**Results for crystals of two elements: Debye temperature, bulk modulus and mean nearest-neighbour distance**

Each of the 15 crystals of two elements in the table has its Debye temperature, bulk modulus and mean nearest-neighbour distance listed, as calculated with LDA in VASP.

```
crystal    structure  elastic Debye temperature (K)  bulk modulus (GPa)  mean nearest-neighbour distance (Å)
BaH2        fluorite                            261               33.19                                 2.68
AlH3            R-3c                            916               42.21                                 1.72
CdS      zinc blende                            223               68.19                                 2.50
CeTe       CsCl type                            241               68.30                                 3.25
PdAs2           C2/c                            308               96.61                                 2.41
HfZn3     Cu3Au type                            308              126.65                                 2.78
Pd3Pb     Cu3Au type                            272              177.76                                 2.83
YPt2     cubic Laves                            316              197.06                                 2.82
TaSi            Cmmm                            382              198.56                                 2.57
ScN        rock salt                            926              228.95                                 2.22
ZnPt3     Cu3Au type                            293              263.39                                 2.73
RuSi       CsCl type                            536              288.28                                 2.51
VO2         fluorite                            774              308.51                                 2.02
VC         rock salt                            999              346.17                                 2.05
TaN          WC type                            622              381.32                                 2.21
```

VC tops the table in Debye temperature with 999 K, while CdS comes last with 223 K. The mean nearest-neighbour distance and the Debye temperature tend to move in opposite directions: a larger mean nearest-neighbour distance usually comes with a lower Debye temperature. Compare YPt2 with CdS. With 2.82 Å, YPt2 has a larger mean nearest-neighbour distance than CdS (2.50 Å), and still its Debye temperature of 316 K is higher than that of CdS, which is 223 K. The mean nearest-neighbour distance hardly differs between CdS and RuSi, at 2.50 Å and 2.51 Å, while the Debye temperature is 223 K for CdS and 536 K for RuSi.